The formation energy, minimum optical phonon frequency and maximum zone-centre phonon frequency without LO shift of crystals of space group I4mm

For 10 crystals of space group I4mm, we collect here the formation energy, minimum optical phonon frequency and maximum zone-centre phonon frequency without LO shift as calculated with HSE06 using the unnamed code.

| crystal | formation energy (eV/atom) | min. optical phonon at Γ (cm⁻¹) | max. phonon at Γ, no LO shift (cm⁻¹) |
|---|---|---|---|
| BaIn2AuGe | -0.5536 | 58 | 180.20 |
| SrAgGe3 | -0.2542 | 70 | 218.17 |
| SrAuGe3 | -0.3876 | 73 | 221.68 |
| SrRhGe3 | -0.6353 | 104 | 240.49 |
| BaAuSi2Ge | -0.3711 | 92 | 308.80 |
| ZrTi3Ge2 | -0.6915 | 118 | 341.81 |
| Ti3NbGe2 | -0.6137 | 120 | 384.90 |
| BaPb3O4 | -1.4089 | 55 | 483.43 |
| SnPb3O4 | -1.1051 | 64 | 507.42 |
| GePb3O4 | -1.0390 | -82 | 528.12 |

The formation energy and the maximum zone-centre phonon frequency without LO shift tend to run counter to each other, with a higher formation energy generally accompanied by a lower maximum zone-centre phonon frequency without LO shift. Still, there are departures from the trend, such as BaAuSi2Ge and BaIn2AuGe. Here BaAuSi2Ge has the higher formation energy, at -0.3711 eV/atom against -0.5536 eV/atom, while its maximum zone-centre phonon frequency without LO shift is higher, at 308.80 cm⁻¹ against 180.20 cm⁻¹. We see a further exception when comparing GePb3O4 with BaPb3O4. The formation energy is higher for GePb3O4 than for BaPb3O4 (-1.0390 eV/atom and -1.4089 eV/atom), whereas the maximum zone-centre phonon frequency without LO shift of GePb3O4, 528.12 cm⁻¹, is higher than the 483.43 cm⁻¹ of BaPb3O4. The formation energy spans from -1.4089 eV/atom for BaPb3O4 up to -0.2542 eV/atom for SrAgGe3. The phonon frequencies below follow the usual convention, with imaginary frequencies written as negative numbers. A structure with such a value is not stable in the form shown.